For 9 crystals that contain carbon, the mean nearest-neighbour distance and maximum zone-centre phonon frequency without LO shift were calculated with PET-OMat-S using UPET, and the results are gathered in the following table.

| crystal | structure | mean nearest-neighbour distance (Å) | max. phonon at Γ, no LO shift (cm⁻¹) |
|---|---|---|---|
| HfTaC2 | P-4m2 | 2.11 | 709 |
| Ti6CrGeC4 | P-6m2 | 2.22 | 666 |
| Mn3AlC | Pm-3m | 2.06 | 726 |
| HfTi2CN2 | Imm2 | 2.15 | 659 |
| Nb3CN2 | Immm | 2.19 | 705 |
| Si3GeSnC3 | Pm | 1.98 | 778 |
| ZrSi5SnC5 | Cm | 1.92 | 828 |
| Zr2TaC | P6_3/mmc | 2.50 | 540 |
| Zr3Al2W3C4 | P3m1 | 2.30 | 583 |

On the whole, crystals with a higher maximum zone-centre phonon frequency without LO shift tend to have a smaller mean nearest-neighbour distance, although the tendency is not without exceptions. An exception can be seen in Ti6CrGeC4 compared with HfTi2CN2, since Ti6CrGeC4 has a higher maximum zone-centre phonon frequency without LO shift (666 cm⁻¹ as opposed to 659 cm⁻¹) but a larger mean nearest-neighbour distance (2.22 Å as opposed to 2.15 Å). The largest mean nearest-neighbour distance in the table is found for Zr2TaC, namely 2.50 Å, and the smallest for ZrSi5SnC5, namely 1.92 Å.